# Calculated band gap, ionisation energy and electron affinity of films with (110) faces

Listed here are band gap, ionisation energy and electron affinity for 12 films with (110) faces. They were obtained from calculations with GPAW at the r2SCAN level.

| crystal | crystal structure | film | band gap (eV) | ionisation energy (eV) | electron affinity (eV) |
|---|---|---|---|---|---|
| AlPO4(110) | C222_1 | 5.1 Å | 6.599 | 8.82 | 2.219 |
| SiO2(110) | rutile | 5.9 Å | 5.138 | 8.48 | 3.345 |
| AgGaS2(110) | I-42d | 4.1 Å | 2.907 | 6.53 | 3.627 |
| MgSe(110) | zinc blende | 16.8 Å | 3.370 | 6.50 | 3.129 |
| Na2PtH6(110) | Fm-3m | 5.1 Å | 4.586 | 6.38 | 1.797 |
| CdSe(110) | zinc blende | 8.6 Å | 1.757 | 5.99 | 4.233 |
| AlP(110) | zinc blende | 11.6 Å | 1.629 | 5.97 | 4.342 |
| HgS(110) | zinc blende | 12.5 Å | 0.754 | 5.78 | 5.027 |
| InN(110) | zinc blende | 7.1 Å | 0.776 | 5.39 | 4.618 |
| SrC2(110) | I4/mmm | 8.7 Å | 2.128 | 4.79 | 2.665 |
| SrMgSe2(110) | P4/mmm | 14.8 Å | 1.624 | 4.65 | 3.030 |
| ZrCoSb(110) | half-Heusler | 8.6 Å | 0.169 | 4.05 | 3.883 |

In this table the electron affinity is largest for HgS(110) and smallest for Na2PtH6(110), with values of 5.027 eV and 1.797 eV. In general, the band gap is smaller where the electron affinity is larger. The relation is a tendency, not a rule. The tendency does not hold for SiO2(110) compared with SrC2(110). With a larger electron affinity (3.345 eV, against 2.665 eV for SrC2(110)), SiO2(110) has a larger band gap, 5.138 eV against 2.128 eV.